## Calculated mean nearest-neighbour distance and work function of single layers that contain fluorine

For 6 single layers that contain fluorine, the mean nearest-neighbour distance and work function were calculated with PBE, using Quantum ESPRESSO 7.5. The table collects the results.

```
crystal	mean nearest-neighbour distance (Å)	work function (eV)
LiF2	1.990	9.82
AgF2	2.100	7.00
InF2	2.344	4.72
Y4ClF3	2.370	3.42
YF	2.379	3.02
Y2ClF	2.444	3.89
```

The largest work function belongs to LiF2 (9.82 eV), the smallest work function to YF (3.02 eV). The work function and the mean nearest-neighbour distance tend to move in opposite directions: a larger work function usually comes with a smaller mean nearest-neighbour distance. The tendency does not hold for Y2ClF and Y4ClF3. The work function of Y2ClF is larger (3.89 eV against 3.42 eV), but its mean nearest-neighbour distance is larger (2.444 Å against 2.370 Å). For the work function, the mean is 3.44 eV over the 3 crystals that contain yttrium and 7.18 eV over all others.